Table of minimum optical phonon frequency, Debye temperature and density for crystals that contain nickel

For 14 crystals that contain nickel, the table gives the minimum optical phonon frequency, Debye temperature and density, all calculated in LAMMPS at the MEAM level.

```
crystal      structure  min. optical phonon at Γ (cm⁻¹)  elastic Debye temperature (K)  density (g/cm³)
MnFeNi2          I-4m2                           183.49                          403.3              8.2
Ni3Pd             Pmmn                           128.09                          405.9              9.7
Ni3Pd             Cmmm                           125.30                          410.4              9.7
Ni3Pd         P6_3/mmc                           114.82                          410.8              9.7
Ni4Pd             C2/m                           139.66                          414.4              9.6
Mn2Co3Ni3        P-4m2                           139.83                          433.0              8.5
MnCo2Ni           Pmm2                           133.93                          436.8              8.5
CrNi3            P-6m2                            98.47                          438.6              8.4
Mn2FeCo3Ni6       Pmm2                            98.55                          449.4              8.5
MnFeCo3Ni3        P4mm                           140.66                          452.4              8.6
FeCo4Ni3         P-4m2                           146.15                          465.4              8.7
MnFe2CoNi8        Pmm2                           101.85                          469.9              8.5
Co2Ni           I4/mmm                           194.19                          471.0              8.9
Co7Ni2           P-31m                           136.02                          471.6              8.9
```

There is no clear connection between the minimum optical phonon frequency and the Debye temperature for these crystals. Among these, Co2Ni has the highest minimum optical phonon frequency (194.19 cm⁻¹) and CrNi3 has the lowest minimum optical phonon frequency (98.47 cm⁻¹).